This table covers 14 crystals of space group P4/nmm. Their densities of states near the Fermi level were calculated in the unnamed code at the HSE06 level. Prior to these calculations, each structure was relaxed using r2SCAN. Mean atomic masses come from the chemical formulas, not from the calculations.

| crystal | DOS within 0.2 eV of the Fermi level (states/eV per atom) | mean atomic mass (u) |
|---|---|---|
| TaSiSb | 0.156 | 110.27 |
| TaSiP | 0.174 | 80.00 |
| TaMoN | 0.216 | 96.97 |
| TaSiAs | 0.237 | 94.65 |
| CaCu2Sn2 | 0.338 | 80.92 |
| TiCuMo | 0.375 | 69.12 |
| VAu | 0.502 | 123.96 |
| CaNiGe | 0.526 | 57.13 |
| HfTiSi | 0.655 | 84.81 |
| BaMgGa | 0.670 | 77.12 |
| ZrTiSi | 0.680 | 55.73 |
| TiTaCu | 0.724 | 97.45 |
| TaAu | 0.765 | 188.96 |
| PdRu | 0.788 | 103.75 |

Within this set, mean atomic mass and density of states near the Fermi level appear unrelated.